The volume per atom and formation energy of 12 crystals that contain cadmium were computed with rVV10 in VASP. The table collects the results.

| crystal | structure | volume per atom (Å³) | formation energy (eV/atom) |
|---|---|---|---|
| CdNiSb3 | I4mm | 25.6 | 0.23 |
| CdSnO2 | P4/nmm | 17.1 | −1.17 |
| Cd4TeSeS2 | P4mm | 25.5 | −0.46 |
| CdPbO2 | P4mm | 18.6 | −1.04 |
| CdSb4Te7 | P-3m1 | 33.5 | −0.15 |
| CdPdSb3 | I4mm | 25.6 | 0.05 |
| CdS | P3_221 | 22.6 | −0.63 |
| CdSnSeS | P4/mmm | 24.9 | −0.50 |
| CdNiCl4 | C2/m | 22.4 | −1.02 |
| CdSnTeSe | R3m | 29.0 | −0.37 |
| Cd2TeSe | P4mm | 28.6 | −0.35 |
| CdSnTe2 | P4mm | 34.1 | −0.06 |

At 34.1 Å³, the volume per atom of CdSnTe2 is the largest in the set. The volume per atom of CdSnO2 is the smallest, at 17.1 Å³. The formation energy and the volume per atom tend to rise together.

Compare CdNiSb3 and CdSb4Te7. The formation energy is 0.23 eV/atom for CdNiSb3 and −0.15 eV/atom for CdSb4Te7. The volume per atom of CdNiSb3, 25.6 Å³, is nevertheless smaller than that of CdSb4Te7, 33.5 Å³. CdPdSb3 and CdSnTeSe are also an exception. CdPdSb3 has the higher formation energy (0.05 eV/atom against −0.37 eV/atom), yet its volume per atom is smaller (25.6 Å³ against 29.0 Å³). The 5 crystals that contain tellurium have a mean volume per atom of 30.1 Å³. The others have a mean of 22.4 Å³.